Calculated defect formation energy, maximum gap near the Fermi level and maximum atomic spin moment of point defects in crystals that contain germanium

The table below holds the defect formation energy, maximum gap near the Fermi level and maximum atomic spin moment of 10 point defects in crystals that contain germanium, obtained from PBEsol calculations performed in Quantum ESPRESSO.

| crystal | crystal structure | defect | defect formation energy (eV) | max. gap near the Fermi level (eV) | max. spin moment of an atom (μB) |
|---|---|---|---|---|---|
| Si3GeO8 | P-4 | Si vacancy (site 2 of 2), cell of 23 atoms | 16.69 | 3.56 | 0.654 |
| SiGeO4 | Pc | Si vacancy, cell of 23 atoms | 15.01 | 2.29 | 0.807 |
| Y2SiGeO7 | Cm | Y vacancy, cell of 32 atoms | 14.94 | 3.89 | 0.420 |
| Si3Ge3N8 | P-6 | Si vacancy, cell of 41 atoms | 11.87 | 2.47 | 0.649 |
| GeSn3O8 | Pmmm | Sn vacancy (site 1 of 3), cell of 23 atoms | 11.69 | 1.08 | 0.455 |
| MgGeO3 | R-3 | Mg vacancy, cell of 39 atoms | 9.05 | 3.75 | 0.248 |
| Mg2SiGeN4 | P2_1 | Mg vacancy (site 1 of 2), cell of 31 atoms | 6.42 | 2.73 | 0.296 |
| ZnCdGe2O6 | R3 | Zn vacancy, cell of 39 atoms | 5.63 | 2.12 | 0.123 |
| Ge2SiN4 | Cc | N interstitial, cell of 29 atoms | 3.56 | 0.89 | 0.212 |
| Hf3Ge3N8 | R3 | N interstitial, cell of 29 atoms | 1.43 | 0.95 | 0.187 |

Among these crystals, the maximum atomic spin moment of the Si vacancy in SiGeO4 is largest, at 0.807 μB. That of the Zn vacancy in ZnCdGe2O6 is smallest, at 0.123 μB. A higher defect formation energy mostly goes with a larger maximum atomic spin moment. The trend does not hold for the Si vacancy in Si3GeO8 and the Si vacancy in SiGeO4. Although the defect formation energy of the Si vacancy in Si3GeO8 is higher (16.69 eV versus 15.01 eV), its maximum atomic spin moment, 0.654 μB, is smaller than that of the Si vacancy in SiGeO4, 0.807 μB. The Si vacancy in SiGeO4 and the Y vacancy in Y2SiGeO7 have nearly the same defect formation energy (15.01 eV and 14.94 eV) but clearly different maximum atomic spin moments (0.807 μB and 0.420 μB). Crystals that contain silicon, 6 in number, average 0.506 μB in maximum atomic spin moment, while the rest average 0.253 μB. Each defect is neutral. The reference for exchanged atoms is the corresponding pure element.